**Crystals that contain carbon: elastic constant C11, minimum optical phonon frequency and shear modulus**

The elastic constant C11, minimum optical phonon frequency and shear modulus of 11 crystals that contain carbon were obtained from PET-OMAD-S calculations run in UPET 0.3.1, and the results are tabulated here.

| crystal | C11 (GPa) | min. optical phonon at Γ (cm⁻¹) | shear modulus (GPa) |
|---|---|---|---|
| NbSnC2 (P-3m1) | 284.31 | -147.7 | 61.21 |
| Ca4CCl4 (I4/mmm) | 100.58 | 48.0 | 28.15 |
| Zn4C3 (R-3m) | 187.27 | 51.6 | 22.29 |
| GaB12C2 (R-3m) | 479.10 | 72.4 | 181.46 |
| Ta2Nb3C5 (R-3m) | 466.84 | 74.8 | 141.99 |
| Ti3Mo3P4C2 (P-3m1) | 315.18 | 83.0 | 119.42 |
| Ga4C3 (R-3m) | 292.52 | 89.7 | 89.48 |
| TaNbC2 (R3m) | 316.15 | 101.9 | 63.97 |
| VWC (I-4m2) | 533.35 | 114.4 | 92.70 |
| Sc3PbC (Pm-3m) | 219.72 | 125.6 | 78.74 |
| MoSiC2 (R3m) | 333.15 | 147.1 | 84.68 |

The highest elastic constant C11 in the table, 533.35 GPa, was found for VWC. The lowest, 100.58 GPa, was found for Ca4CCl4. In most cases, a higher shear modulus went with a higher elastic constant C11. One counterexample was Ta2Nb3C5, whose shear modulus of 141.99 GPa was higher than that of VWC, at 92.70 GPa. Its elastic constant C11, 466.84 GPa, was nevertheless lower than the 533.35 GPa found for VWC. Negative entries in the phonon table denoted imaginary frequencies. Their presence indicated that the structure was not stable in the form computed.